### Crystals that contain cobalt and their degree of spin polarisation near the Fermi level, Fermi velocity and maximum atomic spin moment

This table gives degree of spin polarisation near the Fermi level, Fermi velocity and maximum atomic spin moment for 14 crystals that contain cobalt. The values are not measured. They were calculated with LDA (VWN), using FLEUR. All structures had first been relaxed with PBE. The properties were then calculated with another method.

```
crystal    structure  degree of spin polarisation (%)  mean Fermi velocity (×10⁵ m/s)  max. spin moment of an atom (μB)
Co2IrRu       P4/mmm                              0.7                           3.767                             0.780
Fe3Co         P4/mmm                              4.0                           3.520                             2.574
CoMo3         P4/mmm                             17.0                           3.240                             1.212
CoNiSiGe        P4mm                             23.7                           3.487                             0.247
Co2Rh      CdI2 type                             27.0                           2.941                             1.756
Co2NiRh         P3m1                             31.6                           2.656                             1.735
Fe2CoNi       P4/mmm                             49.8                           2.850                             2.551
FeCo3     Cu3Au type                             55.4                           3.023                             2.549
Co2AgIr       P4/mmm                             59.6                           2.693                             1.834
Co2CuPd         P4mm                             60.3                           3.168                             1.755
CoCu3         P4/mmm                             62.0                           2.988                             1.406
FeCoNi          P3m1                             63.2                           2.446                             2.583
CoCu2Ag         Cmmm                             65.7                           3.010                             1.525
CoNiPd2       P4/mmm                             79.9                           2.213                             1.948
```

CoNiPd2 has the highest degree of spin polarisation near the Fermi level, 79.9 %. Co2IrRu has the lowest, 0.7 %. In general, the Fermi velocity is lower where the degree of spin polarisation near the Fermi level is higher, although there are exceptions. Compare CoCu2Ag and Co2NiRh. CoCu2Ag has the higher degree of spin polarisation near the Fermi level, 65.7 % against 31.6 %. Its Fermi velocity, however, is higher: 3.010 ×10⁵ m/s against 2.656 ×10⁵ m/s.